# Mean nearest-neighbour distance and lattice parameter b for a set of crystals of space group I2_12_12_1

In the following table, 21 crystals of space group I2_12_12_1 are compared by their mean nearest-neighbour distance and lattice parameter b, each value calculated with PET-MAD-S 1.6 in UPET 0.3.1.

<table>
<tr><th>crystal</th><th>mean nearest-neighbour distance (Å)</th><th>b (Å)</th></tr>
<tr><td>CdSnBiSb</td><td>2.852</td><td>6.70</td></tr>
<tr><td>InAgTeS</td><td>2.597</td><td>6.32</td></tr>
<tr><td>InCuAsCl</td><td>2.422</td><td>6.15</td></tr>
<tr><td>MgSnAsP</td><td>2.564</td><td>6.06</td></tr>
<tr><td>GaInSbP</td><td>2.511</td><td>6.00</td></tr>
<tr><td>AlAgSeS</td><td>2.375</td><td>5.96</td></tr>
<tr><td>CdGeAsP</td><td>2.430</td><td>5.91</td></tr>
<tr><td>Zn3Sn2PbAs5P</td><td>2.481</td><td>5.89</td></tr>
<tr><td>GaCuAsBr</td><td>2.410</td><td>5.87</td></tr>
<tr><td>AlAuSeS</td><td>2.348</td><td>5.87</td></tr>
<tr><td>SiGe2Sn</td><td>2.482</td><td>5.86</td></tr>
<tr><td>GaCuTeSe</td><td>2.474</td><td>5.85</td></tr>
<tr><td>Zn3Sn2PbAs2P4</td><td>2.438</td><td>5.78</td></tr>
<tr><td>ZnSnAsP</td><td>2.445</td><td>5.77</td></tr>
<tr><td>SbNO</td><td>1.935</td><td>5.75</td></tr>
<tr><td>Si3Ge4Sn</td><td>2.438</td><td>5.70</td></tr>
<tr><td>AlGaAsP</td><td>2.393</td><td>5.58</td></tr>
<tr><td>AlCuSeS</td><td>2.311</td><td>5.47</td></tr>
<tr><td>BeSnTeC</td><td>2.153</td><td>5.24</td></tr>
<tr><td>BePbTeC</td><td>2.128</td><td>5.16</td></tr>
<tr><td>AlCuBrN</td><td>2.019</td><td>4.90</td></tr>
</table>

Where the mean nearest-neighbour distance is larger, the lattice parameter b is mostly larger too. An exception to the tendency is found in SiGe2Sn and InCuAsCl, where the mean nearest-neighbour distance is larger for SiGe2Sn (2.482 Å versus 2.422 Å) while the lattice parameter b of SiGe2Sn is smaller (5.86 Å versus 6.15 Å). Among these crystals, the largest lattice parameter b belongs to CdSnBiSb (6.70 Å) and the smallest lattice parameter b to AlCuBrN (4.90 Å). A mean lattice parameter b of 6.16 Å is found for the 3 crystals that contain indium, compared with 5.74 Å for the others.